The table lists lattice parameter c and lattice parameter b for 9 crystals of space group Pnc2. All values were calculated with SevenNet-0 in SevenNet.

| crystal | c (Å) | b (Å) |
|---|---|---|
| ZrHfO4 | 5.8059 | 4.9633 |
| HfSnO4 | 5.7819 | 4.8754 |
| ZrTiO4 | 5.7576 | 4.8297 |
| NbMnC | 5.7467 | 4.8047 |
| HfGeO4 | 5.5255 | 4.7349 |
| GeSnO4 | 5.6233 | 4.6239 |
| TaAlO4 | 5.5334 | 4.6107 |
| TiGeO4 | 5.4330 | 4.5191 |
| SiGeO4 | 5.2303 | 4.2323 |

Where the lattice parameter c is larger, the lattice parameter b is usually larger too. One exception is GeSnO4. Its lattice parameter c of 5.6233 Å exceeds the 5.5255 Å of HfGeO4. Its lattice parameter b, 4.6239 Å, is nevertheless smaller than the 4.7349 Å of HfGeO4. Crystals that contain germanium number 4. Their lattice parameter c averages 5.4530 Å. The rest average 5.7251 Å.